### Crystals of four elements: elastic constant C33 and Poisson's ratio

For 10 crystals of four elements we calculated the elastic constant C33 and Poisson's ratio with optB88-vdW in SIESTA. The values are set out in the following table.

```
crystal     structure  C33 (GPa)  Poisson's ratio
GaInSbP           R3m        101           0.2645
CaCdPF         P4/nmm         83           0.2981
Mg5TeSe2S2      I-4m2         51           0.3469
CdPbPF         P4/nmm         68           0.3452
Li2PbAsN       P4/mmm        117           0.3026
Mg2InAgSe4      I-42m         54           0.3741
InBSbP            R3m        166           0.2401
K2SrSb2O7      I4/mmm        142           0.2545
GaBAsP            R3m        222           0.1996
Cd3HgSeS3        P3m1         86           0.3858
```

The highest elastic constant C33 belongs to GaBAsP (222 GPa) and the lowest to Mg5TeSe2S2 (51 GPa). There is a general tendency for the Poisson's ratio to be lower where the elastic constant C33 is higher. Compare Cd3HgSeS3 with Mg5TeSe2S2: elastic constant C33 86 GPa against 51 GPa, Poisson's ratio 0.3858 against 0.3469. Here the higher elastic constant C33 comes with a higher Poisson's ratio, contrary to the tendency. Averaged over the 3 crystals that contain selenium, the elastic constant C33 is 64 GPa. For the others the mean is 128 GPa.

It should be borne in mind that some of these crystals exist only on paper, and the calculations do not establish whether all of them can be made.